Crystals of the NiAs type: computed bulk modulus and lattice parameter a

Calculations with optB88-vdW, carried out in CP2K, give the bulk modulus and lattice parameter a of the 6 crystals of the NiAs type listed below. As for the mean atomic mass, it follows from the formula rather than from the calculations.

| crystal | mean atomic mass (u) | bulk modulus (GPa) | a (Å) |
|---|---|---|---|
| TaN | 97.5 | 329 | 2.9111 |
| NbN | 53.5 | 309 | 2.9814 |
| PdGe | 89.5 | 111 | 3.7419 |
| AuSi | 112.5 | 100 | 3.9260 |
| PdTe | 117.0 | 92 | 4.2574 |
| AuBi | 203.0 | 74 | 4.6973 |

AuBi has the largest lattice parameter a in the table, 4.6973 Å, and TaN the smallest lattice parameter a, 2.9111 Å. Without exception, ranking these crystals by bulk modulus gives the opposite sequence to ranking them by lattice parameter a.